For 16 crystals of space group P3m1 that contain platinum, we worked out the shear modulus and longitudinal speed of sound. The method was PET-OMat-S, and the program was UPET. The table shows the values.

| crystal | shear modulus (GPa) | longitudinal speed of sound (km/s) |
|---|---|---|
| Fe2Co7Pt | 53 | 4.75 |
| CoNiPt | 97 | 4.99 |
| FeCo3Pt2 | 65 | 4.60 |
| MnNiPt | 54 | 4.07 |
| AlNiPt | 59 | 4.70 |
| MnCuPt | 51 | 4.03 |
| NiCu3Pt | 26 | 4.01 |
| Co2NiPt | 91 | 5.13 |
| MnFeNi9Pt | 89 | 5.54 |
| Al6Ni2CuPt | 75 | 6.12 |
| CuAgPt | 54 | 4.06 |
| NiPtGe | 36 | 3.93 |
| Cu3AgPt2 | 60 | 4.26 |
| Ni3Pt2Si3Ge2 | 13 | 3.91 |
| CoPdPt | 79 | 4.55 |
| Hf4PtSnC4 | 29 | 4.05 |

Crystals with a higher longitudinal speed of sound mostly have a higher shear modulus as well. This is a trend, not a strict rule. Fe2Co7Pt does not fit the trend when compared with Cu3AgPt2. It has the higher longitudinal speed of sound of the two (4.75 km/s and 4.26 km/s). However, its shear modulus is lower (53 GPa and 60 GPa). In the table, the longitudinal speed of sound ranges from 3.91 km/s for Ni3Pt2Si3Ge2 to 6.12 km/s for Al6Ni2CuPt. So Al6Ni2CuPt has the highest longitudinal speed of sound and Ni3Pt2Si3Ge2 the lowest longitudinal speed of sound.